For 8 crystals of space group Cc, the Poisson's ratio and transverse speed of sound were computed with UPET using PET-OMat-S. The values are collected in the table below. The column for mean atomic mass stands apart from the others, being derived from the formula rather than calculated.

| crystal | Poisson's ratio | transverse speed of sound (km/s) | mean atomic mass (u) |
|---|---|---|---|
| Li2VO3 | 0.199 | 4.73 | 19 |
| TiMoN2 | 0.256 | 4.69 | 43 |
| CdSnAsP | 0.270 | 2.29 | 84 |
| ZnInSiN3 | 0.271 | 3.86 | 42 |
| Mg2VAlO6 | 0.297 | 3.94 | 22 |
| YAlGaN3 | 0.305 | 3.79 | 38 |
| ZrHfSi3 | 0.316 | 2.79 | 71 |
| InAuSn3 | 0.395 | 1.15 | 134 |

At the upper end of the transverse speed of sound values stands Li2VO3 with 4.73 km/s. The lower end is held by InAuSn3, with 1.15 km/s. A higher transverse speed of sound generally goes along with a lower mean atomic mass in this table.

Counter to this trend, the transverse speed of sound of TiMoN2 (4.69 km/s) is higher than that of YAlGaN3 (3.79 km/s), and yet the mean atomic mass of TiMoN2 (43 u) is higher than that of YAlGaN3 (38 u). The 3 crystals that contain nitrogen have a mean transverse speed of sound of 4.11 km/s, compared with 2.98 km/s for the rest.

Calculations of this kind do not show whether all of these crystals can be made. Some of them exist only on paper.